## Crystals that contain platinum, longitudinal speed of sound, Young's modulus and net spin moment per atom

For 7 crystals that contain platinum, we calculated the longitudinal speed of sound, Young's modulus and net spin moment per atom with PBEsol, using VASP 6.6.1. The results are collected in the following table.

| crystal | structure | longitudinal speed of sound (km/s) | Young's modulus (GPa) | net moment per atom (μB) |
|---|---|---|---|---|
| MnPt | R-3m | 4.247 | 165.88 | 2.0 |
| Fe2NiPt | Pmmm | 5.329 | 262.13 | 1.6 |
| FeNiPt2 | P4/mmm | 4.937 | 280.47 | 1.2 |
| FePdPt2 | P4/mmm | 4.684 | 234.87 | 1.1 |
| FeNi6Pt | Fm-3m | 5.732 | 269.42 | 0.9 |
| Cr2Pd5Pt | I4/mmm | 5.193 | 239.88 | 0.6 |
| CePt | CsCl type | 3.141 | 37.61 | 0.4 |

In most cases, the crystal with the higher Young's modulus also has the higher longitudinal speed of sound. FeNiPt2 and Fe2NiPt go against this tendency. With a Young's modulus of 280.47 GPa, FeNiPt2 is above Fe2NiPt (262.13 GPa), while the longitudinal speed of sound of FeNiPt2, 4.937 km/s, is lower than that of Fe2NiPt, 5.329 km/s. Of all crystals here, CePt comes out with the lowest longitudinal speed of sound, 3.141 km/s. At the other end is FeNi6Pt, with 5.732 km/s. Averaged over the 3 crystals that contain nickel, the longitudinal speed of sound is 5.333 km/s. For the remaining crystals the mean is 4.316 km/s.